**Computed mean nearest-neighbour distance and density for a set of crystals that contain tantalum**

This table gives mean nearest-neighbour distance and density for 15 crystals that contain tantalum. The values are not measured. They were calculated with PBEsol, using Quantum ESPRESSO. Unlike the other columns, the mean atomic mass is fixed by the formula and needs no calculation.

| crystal | structure | mean nearest-neighbour distance (Å) | density (g/cm³) | mean atomic mass (u) |
|---|---|---|---|---|
| KLaTa2O6 | P4/mmm | 2.16 | 8.17 | 63.6 |
| TaNb2N3 | Immm | 2.17 | 10.76 | 68.1 |
| TaWGe | P3m1 | 2.65 | 14.30 | 145.8 |
| Ti2TaVSi4 | Pmmm | 2.54 | 6.49 | 55.0 |
| Hf2Ta3V2C7 | R3m | 2.18 | 12.07 | 77.6 |
| Ba2ZrTaO6 | Fm-3m | 2.20 | 7.61 | 64.3 |
| ZrTa2CrW2 | C2/m | 2.70 | 14.32 | 145.5 |
| Ta2AlC | R3m | 2.33 | 11.79 | 100.2 |
| TaNbIr2 | P4/mmm | 2.78 | 17.56 | 164.6 |
| TiTa | P4/nmm | 2.80 | 11.08 | 114.4 |
| TaMoN2 | Imm2 | 2.17 | 12.33 | 76.2 |
| Ta2CrC2 | R-3m | 2.11 | 12.57 | 87.6 |
| TaPbSbO6 | F-43m | 2.06 | 8.18 | 67.3 |
| TaCu3Te3Se | R3m | 2.49 | 7.10 | 104.2 |
| TaVO5 | Pm | 1.82 | 6.01 | 44.6 |

Crystals with a higher density mostly have a higher mean atomic mass as well. This is a tendency, not a strict rule. Compare TaNb2N3 and TaCu3Te3Se. TaNb2N3 has the higher density, 10.76 g/cm³ against 7.10 g/cm³. Its mean atomic mass, however, is lower: 68.1 u against 104.2 u.

Compare the two quantities that make up density. The mean atomic mass is larger for TaCu3Te3Se, which on its own would raise its density. The volume per atom, 24.4 Å³ for TaCu3Te3Se against 10.5 Å³ for TaNb2N3, is also larger, and this effect is stronger. That is why TaCu3Te3Se is the less dense of the two. The highest density in the table belongs to TaNbIr2 (17.56 g/cm³), and the lowest to TaVO5 (6.01 g/cm³).